The values of densities of states near the Fermi level in this table are calculated, not measured. They come from r2SCAN runs in VASP for 16 crystals that contain tin. PBEsol was used for the preceding structure relaxation. The column of mean atomic mass comes from the formula, not from the calculations.

| crystal | structure | DOS within 0.2 eV of the Fermi level (states/eV per atom) | mean atomic mass (u) |
|---|---|---|---|
| Cd3SnS4 | Cmmm | 0.11 | 73.0 |
| Sn9C | Cm | 0.12 | 108.0 |
| Li2CdGe2Sn | R3m | 0.13 | 65.0 |
| GeSn2C | P6_3mc | 0.18 | 80.5 |
| Ga2CuSnN4 | P-6m2 | 0.19 | 47.2 |
| TaSnS4 | Cmmm | 0.26 | 71.3 |
| Ti4AlSnC2 | P-6m2 | 0.33 | 45.1 |
| Ag3Pd3Sn2 | Pmm2 | 0.35 | 110.0 |
| Ni3Sn2Sb2 | Cm | 0.39 | 93.9 |
| NiCu2Sn | Pm | 0.42 | 76.1 |
| Ni4CuAgSn2 | R3m | 0.51 | 80.5 |
| TiSnSe | P3m1 | 0.56 | 81.8 |
| NiSn | P6/mmm | 0.60 | 88.7 |
| Sc2Ni2Sn | P4/mbm | 0.60 | 65.2 |
| Pd4SnN4 | P-43m | 0.93 | 66.7 |
| Nb3Sn | Pm-3n | 1.34 | 99.4 |

Knowing the density of states near the Fermi level of a crystal in this table says little about its mean atomic mass. The density of states near the Fermi level is highest for Nb3Sn, with 1.34 states/eV per atom. It is lowest for Cd3SnS4, with 0.11 states/eV per atom.